For 6 films with (110) faces, the table shows the mean nearest-neighbour distance and work function. These were obtained from PBEsol calculations in Quantum ESPRESSO.

| crystal | crystal structure | film | mean nearest-neighbour distance (Å) | work function (eV) |
|---|---|---|---|---|
| Ti3S2O4(110) | – | 8 Å, S at the surface | 1.95 | 5.014 |
| AlGaCu(110) | – | 8 Å, Al at the surface | 2.49 | 4.726 |
| TiAlRu2(110) | – | 9 Å, Al at the surface | 2.55 | 4.701 |
| TaNbRu2(110) | P4/mmm | 10.7 Å | 2.63 | 4.627 |
| Ga5Sb2P3(110) | – | 10 Å, Sb at the surface | 2.37 | 4.066 |
| In(110) | – | 10 Å, In at the surface | 3.19 | 3.762 |

Crystals with a larger mean nearest-neighbour distance mostly have a smaller work function. There are exceptions. TiAlRu2(110) and Ga5Sb2P3(110) go against this tendency. The mean nearest-neighbour distance of TiAlRu2(110) is larger, 2.55 Å against 2.37 Å. Yet its work function is larger, 4.701 eV against 4.066 eV. Of all crystals in the table, Ti3S2O4(110) has the largest work function, at 5.014 eV. The smallest work function belongs to In(110), at 3.762 eV.